The table below lists the elastic constant C44, density and maximum zone-centre phonon frequency without LO shift of 11 crystals of three elements, all calculated with PBEsol in VASP 6.6.1.

| crystal | structure | C44 (GPa) | density (g/cm³) | max. phonon at Γ, no LO shift (cm⁻¹) |
|---|---|---|---|---|
| HgPdS2 | P3m1 | 0.4 | 7.76 | 294 |
| Pb3SeS2 | I4/mmm | 18.5 | 7.95 | 186 |
| SrCa2Sb2 | P-3m1 | 25.5 | 3.88 | 190 |
| Li2InPb | Heusler | 27.7 | 6.93 | 278 |
| BaAuP | P6_3/mmc | 33.9 | 8.17 | 214 |
| HfGaAu2 | Heusler | 36.0 | 15.25 | 121 |
| CaZnO2 | I4_1/amd | 56.2 | 4.86 | 511 |
| Al4AsP3 | P-4m2 | 57.4 | 2.72 | 456 |
| Li7VO6 | R3 | 72.5 | 2.72 | 700 |
| LiWO3 | R-3c | 114.3 | 7.58 | 836 |
| Ti3VC4 | Pm-3m | 184.9 | 5.25 | 622 |

Broadly speaking, the elastic constant C44 and the maximum zone-centre phonon frequency without LO shift rise together, though there are some exceptions. One exception concerns HfGaAu2 and HgPdS2. The elastic constant C44 is higher for HfGaAu2 (36.0 GPa) than for HgPdS2 (0.4 GPa), while the maximum zone-centre phonon frequency without LO shift of HfGaAu2, at 121 cm⁻¹, is lower than that of HgPdS2, at 294 cm⁻¹. The elastic constant C44 is highest for Ti3VC4, at 184.9 GPa, and lowest for HgPdS2, at 0.4 GPa.